Band gaps, computed for crystals of two elements

Values of band gaps for 16 crystals of two elements are given below. They were computed with VASP 6.6.1 using HSE06. The calculations use structures previously relaxed with PBE. The mean atomic mass is not a calculated result. It follows from the chemical formula.

| crystal | structure | band gap (eV) | mean atomic mass (u) |
|---|---|---|---|
| MgF2 | P4_2/mnm | 9.1 | 21 |
| WSe3 | ReO3 type | 0.0 | 105 |
| Si3Ge | P2/m | 0.8 | 39 |
| Li3Bi | P6_3/mmc | 0.9 | 57 |
| TiO2 | P4_2/nmc | 4.0 | 27 |
| InAs | NiAs type | 0.0 | 95 |
| GaAs | Pa-3 | 0.0 | 72 |
| GaN | WC type | 0.0 | 42 |
| SrS | rock salt | 3.5 | 60 |
| OsS2 | Pa-3 | 0.7 | 85 |
| SiO2 | P3_121 | 7.4 | 20 |
| HfS | WC type | 0.0 | 105 |
| CoSi | P2_13 | 0.0 | 44 |
| Li2O | Pn-3m | 4.2 | 10 |
| YBi | rock salt | 0.0 | 149 |
| SiO2 | P6_222 | 7.3 | 20 |

The 4 crystals that contain oxygen have a mean band gap of 5.7 eV. For the others, the mean is 1.2 eV. A higher mean atomic mass mostly goes with a smaller band gap. The tendency does not hold for OsS2 compared with GaN. Although OsS2 has the higher mean atomic mass (85 u, against 42 u for GaN), its band gap of 0.7 eV is larger than the 0.0 eV of GaN.